### Log entry, films with (001) faces: surface energy, mean nearest-neighbour distance and minimum direct gap

The table below lists the surface energy, mean nearest-neighbour distance and minimum direct gap of 14 films with (001) faces, all calculated with PBEsol in VASP.

| crystal | crystal structure | film | surface energy (J/m²) | mean nearest-neighbour distance (Å) | minimum direct gap (eV) |
|---|---|---|---|---|---|
| NaClO3(001) | P2_1/m | 18.7 Å | 0.1 | 1.70 | 5.0 |
| CdSe2O5(001) | C2/c | 7.8 Å | 0.2 | 1.77 | 3.2 |
| PtI2(001) | P2_1/c | 13.4 Å | 0.5 | 2.60 | 0.7 |
| ZnS(001) | P4_2/mnm | 15.2 Å | 0.5 | 2.27 | 2.4 |
| In2O3(001) | C2/m | 6.6 Å | 0.8 | 2.15 | 1.0 |
| SnO2(001) | Fd-3m | 6.7 Å | 0.9 | 2.07 | 1.2 |
| MgO(001) | rock salt | 12.6 Å | 1.0 | 2.10 | 3.7 |
| HfTiO4(001) | P2/c | 5.0 Å | 1.2 | 1.92 | 2.8 |
| OsSe2(001) | Pa-3 | 5.9 Å | 1.3 | 2.40 | 0.2 |
| ScN(001) | rock salt | 4.5 Å | 1.3 | 2.12 | 0.4 |
| NbNO(001) | P2_1/c | 10.2 Å | 1.6 | 1.95 | 1.6 |
| Sc3Ga2N5(001) | C2/m | 9.8 Å | 1.9 | 2.02 | 0.9 |
| TiO2(001) | rutile | 4.4 Å | 2.1 | 1.87 | 1.4 |
| Zr2N2O(001) | Pnma | 4.2 Å | 2.3 | 1.97 | 1.1 |

- On the whole, the mean nearest-neighbour distance goes down as the minimum direct gap goes up. Expect some exceptions.
- An exception to watch for is ZnS(001). Its minimum direct gap of 2.4 eV is above the 0.9 eV of Sc3Ga2N5(001), and still its mean nearest-neighbour distance (2.27 Å) is larger than that of Sc3Ga2N5(001) (2.02 Å).
- Of all the entries, PtI2(001) has the largest mean nearest-neighbour distance, at 2.60 Å, and NaClO3(001) has the smallest, at 1.70 Å.